The following 7 point defects in crystals that contain nitrogen were calculated with r2SCAN+D4, using the unnamed plane-wave code. For each crystal the table shows the substitution energy, maximum gap near the Fermi level and distance to the site's neighbours.

| crystal | crystal structure | defect | substitution energy (eV) | max. gap near the Fermi level (eV) | mean distance to neighbours (Å) |
|---|---|---|---|---|---|
| InN | wurtzite | Se-doped, cell of 48 atoms | 4.5 | 0.37 | 2.09 |
| ZnCN2 | I-42d | Cd-doped, cell of 48 atoms | 0.8 | 3.69 | 2.20 |
| ZnSiN2 | Pna2_1 | Ag-doped, cell of 32 atoms | 3.8 | 2.75 | 2.21 |
| BN | wurtzite | F-doped, cell of 72 atoms | 7.2 | 3.24 | 1.83 |
| GaN | zinc blende | F-doped, cell of 32 atoms | 0.5 | 1.41 | 2.23 |
| AlGa3In2N6 | P3m1 | C-doped, cell of 36 atoms | 3.9 | 0.89 | 1.98 |
| B3PC6N2 | P1 | S-doped, cell of 48 atoms | 4.5 | 1.76 | 1.83 |

The distance to the site's neighbours and the substitution energy tend to move in opposite directions here: a larger distance to the site's neighbours usually comes with a lower substitution energy. Compare Se-doped InN with C-doped AlGa3In2N6. Although Se-doped InN has the larger distance to the site's neighbours (2.09 Å versus 1.98 Å), its substitution energy of 4.5 eV is higher than the 3.9 eV of C-doped AlGa3In2N6. With distances to the site's neighbours of 2.20 Å and 2.21 Å, Cd-doped ZnCN2 and Ag-doped ZnSiN2 are hardly different in this respect. Their substitution energies, 0.8 eV and 3.8 eV, are clearly apart.

For the defects, two points apply: they are neutral, and their energies are for atoms exchanged with the pure elements.